This table holds formation energy and volume per atom for 10 crystals of space group P3m1, all calculated in UPET 0.3.1 at the PET-MAD-S 1.6 level. Not all of these crystals are known to be makeable. Some are purely hypothetical, and these calculations cannot tell which can be made.

| crystal | formation energy (eV/atom) | volume per atom (Å³) |
|---|---|---|
| Al5In3Sb8 | -0.23 | 31.47 |
| Cd2HgTeS2 | -0.51 | 28.66 |
| Cd4Se3S | -0.78 | 27.91 |
| Mg3SeS2 | -1.60 | 23.88 |
| Mg2PCl | -1.27 | 21.48 |
| SiGe | 0.01 | 21.39 |
| AlIn2SbN2 | -0.42 | 18.49 |
| GaIn5SbN5 | -0.10 | 17.55 |
| GaBiN2 | 0.25 | 16.04 |
| ZrMoCS | -0.92 | 14.16 |

Within these crystals, volume per atom says little about formation energy. Volume per atom is largest for Al5In3Sb8, at 31.47 Å³, and smallest for ZrMoCS, at 14.16 Å³.

Mg2PCl (21.48 Å³) and SiGe (21.39 Å³) are close in volume per atom, yet their formation energy is -1.27 eV/atom and 0.01 eV/atom. Averaged over the 3 crystals that contain nitrogen, volume per atom is 17.36 Å³. Over the remaining crystals it is 24.14 Å³.